Calculated defect formation energy, maximum shift of a host atom and outward shift of the neighbours for nickel vacancies in crystals that contain platinum

The table below gives the defect formation energy, maximum shift of a host atom and outward shift of the neighbours of 14 nickel vacancies in crystals that contain platinum, calculated with MACE-MPA-0 in MACE 0.3.16.

| crystal | crystal structure | defect | defect formation energy (eV) | max. shift of a host atom (Å) | mean outward shift of neighbours (Å) |
|---|---|---|---|---|---|
| NiCuPt | half-Heusler | Ni vacancy, cell of 23 atoms | 0.572 | 0.16 | -0.164 |
| Ni5Pt3Si8 | Pm | Ni vacancy (site 4 of 5), cell of 31 atoms | 1.784 | 0.25 | -0.063 |
| SrGa2NiPt | P4/nmm | Ni vacancy, cell of 29 atoms | 0.550 | 0.12 | -0.050 |
| Al3NiPtRh | P4mm | Ni vacancy, cell of 23 atoms | 1.171 | 0.09 | -0.047 |
| Fe2Co2NiPt | P4mm | Ni vacancy, cell of 23 atoms | 1.029 | 0.08 | -0.038 |
| Ni6Pt2Si3Ge | Pm | Ni vacancy (site 1 of 6), cell of 23 atoms | 0.837 | 0.12 | -0.036 |
| NiPtSi2 | Pm | Ni vacancy (site 2 of 3), cell of 23 atoms | 1.465 | 0.10 | -0.032 |
| Ni3Pt | Cu3Au type | Ni vacancy, cell of 31 atoms | 1.332 | 0.06 | -0.022 |
| CoNiPt2 | Cmmm | Ni vacancy, cell of 31 atoms | 1.164 | 0.04 | -0.021 |
| Ni3Pd2PtSi3 | Amm2 | Ni vacancy (site 1 of 2), cell of 35 atoms | 1.159 | 0.08 | -0.011 |
| CoNiPt | P3m1 | Ni vacancy, cell of 26 atoms | 1.529 | 0.04 | -0.010 |
| Ni2Pd3PtSi3 | Amm2 | Ni vacancy, cell of 35 atoms | 1.148 | 0.09 | -0.009 |
| Al4NiPt3 | R3 | Ni vacancy, −0.5% biaxial strain in the (0001) plane, cell of 31 atoms | 1.117 | 0.04 | -0.003 |
| Fe2NiPt | Cmmm | Ni vacancy, cell of 31 atoms | 1.607 | 0.06 | 0.011 |

The outward shift of the neighbours ranges from -0.164 Å for the Ni vacancy in NiCuPt up to 0.011 Å for the Ni vacancy in Fe2NiPt. The maximum shift of a host atom and the outward shift of the neighbours broadly move in opposite directions: entries whose maximum shift of a host atom is larger mostly have an outward shift of the neighbours that is smaller. An exception is the Ni vacancy in Ni2Pd3PtSi3 compared with the Ni vacancy in Ni3Pt: although the maximum shift of a host atom of the Ni vacancy in Ni2Pd3PtSi3 is larger (0.09 Å against 0.06 Å), its outward shift of the neighbours is larger (-0.009 Å against -0.022 Å).

Defect energies are given for neutral defects, with atoms exchanged with the pure elements.